**Table of density, lattice parameter b and lattice parameter a for crystals of space group Fmmm that contain gallium**

Calculations with PET-OMAD-S, performed in UPET, yield the density, lattice parameter b and lattice parameter a of the 6 crystals of space group Fmmm that contain gallium listed below. The mean atomic mass given in the table is not a result of the calculations but follows directly from the chemical formula.

```
crystal,density (g/cm³),b (Å),a (Å),mean atomic mass (u)
GaTlTeSe,7.231,11.485,6.607,120
GaInTeSe,6.074,11.403,6.520,98
GaTlSeS,6.606,10.962,6.294,96
BaAl2Ga2,4.904,10.897,6.411,66
Y2Sc4AlGaN8,5.145,9.235,6.303,35
Sc2GaInN4,6.154,8.935,6.337,41
```

Crystals with a larger lattice parameter a tend to have a higher mean atomic mass as well. Of Sc2GaInN4 and GaTlSeS, it is Sc2GaInN4 that has the larger lattice parameter a (6.337 Å, against 6.294 Å for GaTlSeS). Its mean atomic mass, however, is lower: 41 u against 96 u. Of the crystals listed, 3 contain selenium. Their mean lattice parameter a is 6.474 Å, while that of the others is 6.350 Å.